## Crystals of three elements compared by longitudinal speed of sound and minimum direct gap

Calculations with PBEsol+U in the unnamed code supplied the longitudinal speed of sound and minimum direct gap for the 6 crystals of three elements listed here.

```
crystal,structure,longitudinal speed of sound (km/s),minimum direct gap (eV)
MgZnSe2,P3m1,4.35,1.6
ScAuO2,R-3m,4.99,1.8
SrCeO3,P3m1,5.16,2.4
CuScO2,R-3m,6.64,3.1
SnSiO4,F-43m,7.32,3.0
TiSiO4,F-43m,8.94,4.5
```

Read row by row, the table suggests that the longitudinal speed of sound mostly follows the minimum direct gap upward. One departure from the rule concerns CuScO2 and SnSiO4. Although CuScO2 has the larger minimum direct gap (3.1 eV, compared with 3.0 eV), its longitudinal speed of sound of 6.64 km/s is lower than the 7.32 km/s of SnSiO4. The longitudinal speed of sound ranges from 4.35 km/s for MgZnSe2 to 8.94 km/s for TiSiO4.